## Results for films that contain silicon: band gap, electron affinity and ionisation energy

The table below lists the band gap, electron affinity and ionisation energy of 10 films that contain silicon, calculated with HSE06@PBE in GPAW. The crystal structures were relaxed beforehand with PBE, a different method from the one used for these calculations.

| crystal | crystal structure | film | band gap (eV) | electron affinity (eV) | ionisation energy (eV) |
|---|---|---|---|---|---|
| SnSiO4(100) | Pmn2_1 | 9.0 Å | 1.960 | 5.8 | 7.73 |
| SiGeO4(010) | P2_1/c | 10.9 Å | 4.578 | 5.2 | 9.75 |
| ZnSiP2(110) | I-42d | 5.7 Å | 0.931 | 5.0 | 5.95 |
| SiSnSeO3(100) | – | 9 Å, Se at the surface | 0.901 | 4.6 | 5.51 |
| SiGe2(001) | Cmcm | 16.4 Å, H-capped | 0.817 | 3.7 | 4.55 |
| SiO2(100) | rutile | 16.9 Å | 6.520 | 3.4 | 9.92 |
| Si2Ge(010) | Imm2 | 11.8 Å, H-capped | 1.570 | 3.3 | 4.91 |
| SiGe5(11-20) | P3m1 | 6.1 Å, H-capped | 1.893 | 3.1 | 5.04 |
| MgSiN2(11-20) | R3m | 9.3 Å | 2.842 | 2.8 | 5.68 |
| K2SiF6(110) | Fm-3m | 5.8 Å | 8.795 | 1.3 | 10.07 |

With 10.07 eV, the ionisation energy of K2SiF6(110) is the highest in this table. The ionisation energy of SiGe2(001), 4.55 eV, is the lowest. Crystals with a higher ionisation energy tend to have a larger band gap as well. ZnSiP2(110) and SiGe5(11-20) go against this tendency. The ionisation energy is 5.95 eV for ZnSiP2(110) and 5.04 eV for SiGe5(11-20), so it is higher for ZnSiP2(110), but the band gap of ZnSiP2(110) is smaller: 0.931 eV compared with 1.893 eV. Among the crystals in the table, 4 contain oxygen. Their mean ionisation energy is 8.23 eV, compared with 6.03 eV for all others.